# Exercise: band gaps for a set of crystals that contain strontium

The values in the table were not taken from experiment but calculated with PBE in Quantum ESPRESSO: they gave the band gaps of 10 crystals that contain strontium. Before these calculations, the crystal structures had been relaxed with r2SCAN. We obtained the mean atomic mass from the formula of each crystal, not from the calculations.

```
crystal        structure  band gap (eV)  mean atomic mass (u)
Ba2SrSi6N2O12         P3           4.80                 32.64
Sr3Si6N2O12          P-3           4.70                 28.32
SrCaZr2O6         P4/mmm           3.36                 40.61
BaSr2Ti3O9        P4/mmm           1.88                 40.01
Sr3ZrTi2O9        P4/mmm           1.87                 39.59
SrZrSe3         P6_3/mmc           0.00                 83.15
SrAl4             I4/mmm           0.00                 39.11
SrGa4             I4/mmm           0.00                 73.30
SrIn4             I4/mmm           0.00                109.38
BaSrTiNbO6         F-43m           0.00                 46.17
```

Taking only the 6 crystals that contain oxygen, we obtained a mean band gap of 2.77 eV, compared with 0.00 eV for all others. On the whole, the band gap was smaller where the mean atomic mass was higher. This did not hold for SrCaZr2O6 and SrAl4. Although the mean atomic mass was higher for SrCaZr2O6 (40.61 u) than for SrAl4 (39.11 u), the band gap of SrCaZr2O6 (3.36 eV) was larger than that of SrAl4 (0.00 eV).